**Calculated mean nearest-neighbour distance, electron affinity, ionisation energy and surface energy of films with (11-20) faces**

Below are mean nearest-neighbour distance, electron affinity, ionisation energy and surface energy for 12 films with (11-20) faces. These are calculated values, obtained with r2SCAN in GPAW.

| crystal | crystal structure | film | mean nearest-neighbour distance (Å) | electron affinity (eV) | ionisation energy (eV) | surface energy (J/m²) |
|---|---|---|---|---|---|---|
| CsGeCl3(11-20) | R3m | 11.6 Å | 2.5983 | 2.832 | 5.91 | 0.079 |
| MgPbTeSe(11-20) | R3m | 4.3 Å | 2.6819 | 3.115 | 5.40 | 0.203 |
| CdTe(11-20) | wurtzite | 6.9 Å | 2.7780 | 3.469 | 5.71 | 0.258 |
| CdPbSeS(11-20) | P3m1 | 8.1 Å | 2.6241 | 3.848 | 5.60 | 0.329 |
| Al2PN(11-20) | P3m1 | 8.6 Å | 1.9754 | 3.675 | 5.23 | 0.379 |
| SiGe2C(11-20) | P3m1 | 8.8 Å | 2.0707 | 4.646 | 4.69 | 0.725 |
| AlGa2As3(11-20) | P3m1 | 8.0 Å | 2.4371 | 3.996 | 5.39 | 0.755 |
| GaAlAs2(11-20) | R3m | 6.0 Å | 2.4418 | 4.858 | 5.48 | 0.839 |
| NaBeAs(11-20) | P6_3/mmc | 7.6 Å | 2.3579 | 2.693 | 4.76 | 0.905 |
| NaCrS2(11-20) | R-3m | 5.3 Å | 2.4147 | 3.940 | 4.07 | 1.084 |
| HfSiC2(11-20) | P3m1 | 6.7 Å | 1.9042 | 2.429 | 3.82 | 1.569 |
| InN(11-20) | wurtzite | 5.4 Å | 2.0899 | 4.751 | 5.32 | 1.576 |

The ionisation energy and the mean nearest-neighbour distance tend to increase together in this table. The tendency does not hold for Al2PN(11-20) and NaCrS2(11-20). Here Al2PN(11-20) has the higher ionisation energy, 5.23 eV against 4.07 eV, but a smaller mean nearest-neighbour distance, 1.9754 Å against 2.4147 Å. CsGeCl3(11-20) and MgPbTeSe(11-20) also break the trend. The ionisation energy is higher for CsGeCl3(11-20): 5.91 eV against 5.40 eV. The mean nearest-neighbour distance of CsGeCl3(11-20) is nevertheless smaller than that of MgPbTeSe(11-20), at 2.5983 Å against 2.6819 Å. The largest mean nearest-neighbour distance is found for CdTe(11-20), with 2.7780 Å. The smallest is found for HfSiC2(11-20), with 1.9042 Å.